## Computed band gaps in crystals that contain hafnium

For this exercise I calculated the band gaps of 6 crystals that contain hafnium with r2SCAN+rVV10, running VASP 6.6.1, and collected the results in the table below. I took crystal structures that had already been relaxed with PBE+D3(BJ). The formula alone fixes the mean atomic mass, so this column does not depend on the calculations.

```
crystal,mean atomic mass (u),band gap (eV)
HfSb2H2O6 (P-3m1),47.27,3.3
Hf3TiTe8 (P2/m),133.68,0.0
HfSnSeS3 (P3m1),78.73,0.7
HfSeS (P2/m),96.51,0.7
HfPtS4 (P2/m),83.64,0.9
Hf2TeSe2S (P3m1),112.43,0.0
```

Crystals with a higher mean atomic mass mostly have a smaller band gap. Not every pair fits. The band gap of HfPtS4 is larger than that of HfSnSeS3 (0.9 eV against 0.7 eV), although the mean atomic mass of HfPtS4 is higher (83.64 u against 78.73 u).